Calculated with r2SCAN in VASP, the effective electron mass, volume per atom, effective hole mass and band gap of 12 crystals that contain aluminium are summarized in the following table.

```
crystal             electron mass (mₑ)  volume per atom (Å³)  hole mass (mₑ)  band gap (eV)
LiAlTe2 (R3m)                     0.17                29.890            0.58          0.759
Sc2AlGa4InAs8 (Pm)                0.09                25.016            0.26          0.845
Al4GaP4N (Imm2)                   0.24                18.222            0.45          0.920
Al5In3As8 (P3m1)                  0.10                24.876            0.25          1.098
AlInAs2 (Cm)                      0.09                25.486            0.21          1.131
ScAlBi2O6 (P4/mmm)                0.19                11.950            1.44          1.266
Al7As3P4 (R3m)                    0.33                21.475            0.42          1.561
Al5As4P (R3m)                     0.32                22.368            0.31          1.739
Al2CdSO3 (R-3m)                   0.30                12.350            1.03          2.203
YAl3N4 (Pm-3m)                    0.33                10.331            0.44          2.208
TiAl2O5 (Cmcm)                    2.58                10.153            1.05          3.454
AlN (zinc blende)                 0.37                10.411            0.69          3.936
```

The effective hole mass ranges from 0.21 mₑ for AlInAs2 to 1.44 mₑ for ScAlBi2O6. With few exceptions, the volume per atom is smaller where the effective hole mass is larger. For LiAlTe2 and Al5As4P, the trend does not hold: the effective hole mass is 0.58 mₑ for LiAlTe2 and 0.31 mₑ for Al5As4P, whereas the volume per atom is 29.890 Å³ and 22.368 Å³, respectively, so the volume per atom of LiAlTe2 is larger. Nor does the tendency hold for Al2CdSO3 and YAl3N4. Here the effective hole mass of Al2CdSO3, 1.03 mₑ, is larger than the 0.44 mₑ of YAl3N4, but the corresponding volume per atom values are 12.350 Å³ and 10.331 Å³, so the volume per atom of Al2CdSO3 is larger. Of the crystals in the table, 3 contain oxygen. Their mean effective hole mass is 1.17 mₑ, whereas that of the others is 0.40 mₑ. It should be kept in mind that calculations of this kind say nothing about whether all of these crystals can be made. Several exist only on paper.